Lattice parameter b, band gap and mean nearest-neighbour distance of crystals of space group Pmm2

Below are calculated lattice parameter b, band gap and mean nearest-neighbour distance for 13 crystals of space group Pmm2. Method: SCAN, program: GPAW.

```
crystal,b (Å),band gap (eV),mean nearest-neighbour distance (Å)
YAgTeS,5.109,0.4,2.6667
LuZrHf2,5.081,0.0,3.1412
ScAgTeS,4.779,0.2,2.5639
ScGa2Mo,4.484,0.0,2.7571
Al3InSb2As2,4.257,0.7,2.5561
AlInAsP,4.088,1.5,2.4508
GaInAsP,4.084,0.6,2.4585
CsGaSeO,4.014,0.0,2.3002
Al3BSb2As2,4.006,0.2,2.4197
AlGa5As4P2,3.967,1.4,2.4184
AlGaAsP,3.940,1.6,2.3975
GaBAsP,3.597,0.4,2.1491
CoNiSiGe,3.370,0.0,2.3434
```

There is no clear trend linking lattice parameter b to band gap among these crystals.